Here you find calculated Fermi velocities for 6 crystals of space group Pmm2. The method is PBE, and the program is FLEUR MaX-R8.1. The crystal structures were relaxed beforehand with another method, PBEsol. The mean atomic mass is taken from the formula. It is not a result of the calculations.

| crystal | mean atomic mass (u) | mean Fermi velocity (×10⁵ m/s) |
|---|---|---|
| ZnCd2Pd | 99.2 | 9.60 |
| Ag3Sb | 111.3 | 9.52 |
| Cu3Ir | 95.7 | 3.81 |
| NbCrN2 | 43.2 | 2.69 |
| TaCrN2 | 65.2 | 2.58 |
| VCrN2 | 32.7 | 2.55 |

ZnCd2Pd has the highest Fermi velocity in the table, with 9.60 ×10⁵ m/s. VCrN2 has the lowest Fermi velocity, with 2.55 ×10⁵ m/s. As a rule, a higher Fermi velocity comes with a higher mean atomic mass. There may be exceptions. Not all crystals follow it. ZnCd2Pd has a higher Fermi velocity than Ag3Sb, 9.60 ×10⁵ m/s versus 9.52 ×10⁵ m/s. Its mean atomic mass, however, is lower: 99.2 u versus 111.3 u.